Calculated elastic constant C44 and elastic constant C33 for crystals that contain arsenic

Here, 12 crystals that contain arsenic are listed with their elastic constant C44 and elastic constant C33. Each value was computed with PET-OMAD-S+D3(BJ) in UPET 0.3.1.

```
crystal	structure	C44 (GPa)	C33 (GPa)
Al2GaSb2As	I-4m2	40	85
Mg4AsBr5	P-62m	16	85
ScAsTe2Se	R3m	57	105
Al2AsP	P-4m2	51	112
Al5As2P3	I-4m2	52	114
Al2BSb2As	I-4m2	47	117
Ga7Sb2As5	R3m	30	128
AlGa2As3	P3m1	32	137
AlAs	wurtzite	27	145
Al5As2P3	R3m	34	151
Al3AsPN	P3m1	37	213
B5SbAs2P2	I-4m2	125	256
```

In this table, the elastic constant C44 and the elastic constant C33 are not clearly related. The 5 crystals that contain phosphorus have a mean elastic constant C33 of 169 GPa. The other crystals have a mean elastic constant C33 of 115 GPa.

Not every crystal here has been made. Some exist only on paper. The calculations do not tell us which ones can be made.